The values below are calculated, not measured. They give the net spin moment per atom and formation energy of 8 crystals of space group F-43m, from PBE runs in VASP. The mean atomic mass comes from the formula alone, not from the calculations.

```
crystal     net moment per atom (μB)  formation energy (eV/atom)  mean atomic mass (u)
La4CdNi                         0.00                       -0.26                   121
MgV4O8                          0.44                       -2.37                    27
Ga13Co4P4                       0.00                       -0.06                    60
V4AlTe8                         0.52                       -0.36                    96
Mn4Al13Ge4                      0.06                       -0.14                    41
GaMo4Te8                        0.07                       -0.24                   113
Li5V4O8                         0.53                       -2.09                    22
Hf4NiRh                         0.00                       -0.48                   146
```

The table shows a trend. When the mean atomic mass is higher, the net spin moment per atom is mostly smaller. Compare V4AlTe8 and Mn4Al13Ge4: mean atomic mass 96 u and 41 u, net spin moment per atom 0.52 μB and 0.06 μB. Here the crystal with the higher mean atomic mass has the larger net spin moment per atom, against the trend. The mean net spin moment per atom is 0.50 μB for the 3 crystals that contain vanadium, and 0.03 μB for the rest.